### Transverse speed of sound, formation energy and volume per atom of crystals that contain molybdenum

The table below lists the transverse speed of sound, formation energy and volume per atom of 6 crystals that contain molybdenum, all calculated with r2SCAN in the unnamed code.

| crystal | structure | transverse speed of sound (km/s) | formation energy (eV/atom) | volume per atom (Å³) |
|---|---|---|---|---|
| Cs2NaMoF6 | Fm-3m | 2.128 | -2.9489 | 17.24 |
| Rh3Mo | Cu3Au type | 3.658 | -0.1964 | 14.04 |
| VNi4Mo | Pmmm | 3.266 | -0.1314 | 11.58 |
| TiCu2Mo | Pmmm | 2.399 | 0.0931 | 13.68 |
| NbRu4Mo | C2/m | 2.736 | 0.1230 | 14.81 |
| AgMo3 | Pm-3n | 2.343 | 0.4316 | 15.78 |

Of all entries, Rh3Mo has the highest transverse speed of sound at 3.658 km/s, and Cs2NaMoF6 has the lowest transverse speed of sound at 2.128 km/s. A larger volume per atom mostly comes with a lower transverse speed of sound in this table, though not in every case. Exceptions exist. Take Rh3Mo: its volume per atom, 14.04 Å³, is larger than that of VNi4Mo, 11.58 Å³. Yet its transverse speed of sound, 3.658 km/s, is higher than that of VNi4Mo, 3.266 km/s.